Lattice parameter a, minimum optical phonon frequency and maximum zone-centre phonon frequency without LO shift for crystals of space group P-43m that contain germanium

The data set covers 15 crystals of space group P-43m that contain germanium. Their lattice parameter a, minimum optical phonon frequency and maximum zone-centre phonon frequency without LO shift are computed values, from PET-MAD-S 1.6 calculations run in UPET.

<table>
<tr><th>crystal</th><th>a (Å)</th><th>min. optical phonon at Γ (cm⁻¹)</th><th>max. phonon at Γ, no LO shift (cm⁻¹)</th></tr>
<tr><td>Si4GeC3</td><td>4.646</td><td>230.79</td><td>703.87</td></tr>
<tr><td>Ge5C3</td><td>4.860</td><td>150.00</td><td>610.27</td></tr>
<tr><td>Ti4GeC3</td><td>4.958</td><td>117.22</td><td>611.02</td></tr>
<tr><td>Ta4GeC3</td><td>5.073</td><td>96.75</td><td>698.52</td></tr>
<tr><td>Ge7C</td><td>5.399</td><td>98.79</td><td>511.68</td></tr>
<tr><td>Si7Ge</td><td>5.470</td><td>135.91</td><td>499.06</td></tr>
<tr><td>Ti4Ge3C</td><td>5.516</td><td>−74.98</td><td>589.75</td></tr>
<tr><td>Si5Ge3</td><td>5.525</td><td>111.22</td><td>466.31</td></tr>
<tr><td>Ta4Ge3C</td><td>5.538</td><td>−25.41</td><td>551.85</td></tr>
<tr><td>Nb4Ge3C</td><td>5.555</td><td>−39.90</td><td>546.19</td></tr>
<tr><td>Ta3SiGe4</td><td>5.772</td><td>22.57</td><td>301.66</td></tr>
<tr><td>Ti4PdPt3Ge4</td><td>5.941</td><td>102.75</td><td>284.13</td></tr>
<tr><td>Hf4PdPt3Ge4</td><td>6.116</td><td>88.24</td><td>211.42</td></tr>
<tr><td>SiGe4Pb3</td><td>6.157</td><td>35.41</td><td>329.21</td></tr>
<tr><td>Zr4PdPt3Ge4</td><td>6.170</td><td>92.81</td><td>226.57</td></tr>
</table>

At 6.170 Å, the lattice parameter a of Zr4PdPt3Ge4 is the largest in the table, whereas that of Si4GeC3, at 4.646 Å, is the smallest. Sorting the table by lattice parameter a shows that the maximum zone-centre phonon frequency without LO shift is mostly lower where the lattice parameter a is larger, though not in every case. The trend does not hold for Ta4Ge3C and Si7Ge. Although Ta4Ge3C has the larger lattice parameter a of the two (5.538 Å versus 5.470 Å), its maximum zone-centre phonon frequency without LO shift of 551.85 cm⁻¹ is higher than that of Si7Ge (499.06 cm⁻¹). Ta4GeC3 and Ge5C3 also run against the trend. At 5.073 Å, the lattice parameter a of Ta4GeC3 is larger than that of Ge5C3, which is 4.860 Å. Even so, Ta4GeC3 has the higher maximum zone-centre phonon frequency without LO shift: 698.52 cm⁻¹, compared with 610.27 cm⁻¹ for Ge5C3. Negative values in the table of phonon frequencies denote imaginary frequencies, which indicate that the structure is not stable in this form.